Below are 6 crystals of space group P-3m1 with their volume per atom and density. The values come from calculations with PBE, run in the unnamed code. Unlike the other values, the mean atomic mass follows directly from the formula.

```
crystal	mean atomic mass (u)	volume per atom (Å³)	density (g/cm³)
Si3C2	22	13.7	2.63
Si5N3	23	14.1	2.68
Ca3Sn3N2	63	22.6	4.63
TaH4	37	12.5	4.90
GeSb4Te4	119	31.8	6.20
Fe2Si	47	10.8	7.19
```

The density is highest for Fe2Si (7.19 g/cm³) and lowest for Si3C2 (2.63 g/cm³). Crystals with a higher density mostly have a higher mean atomic mass too.

One exception is TaH4 against Ca3Sn3N2. TaH4 has the higher density (4.90 g/cm³ against 4.63 g/cm³), but its mean atomic mass is lower: 37 u against 63 u. The lower density of Ca3Sn3N2 comes from the room its atoms take. Its volume per atom is 22.6 Å³, against 12.5 Å³ for TaH4. This outweighs the heavier atoms of Ca3Sn3N2. Density is mean atomic mass divided by volume per atom.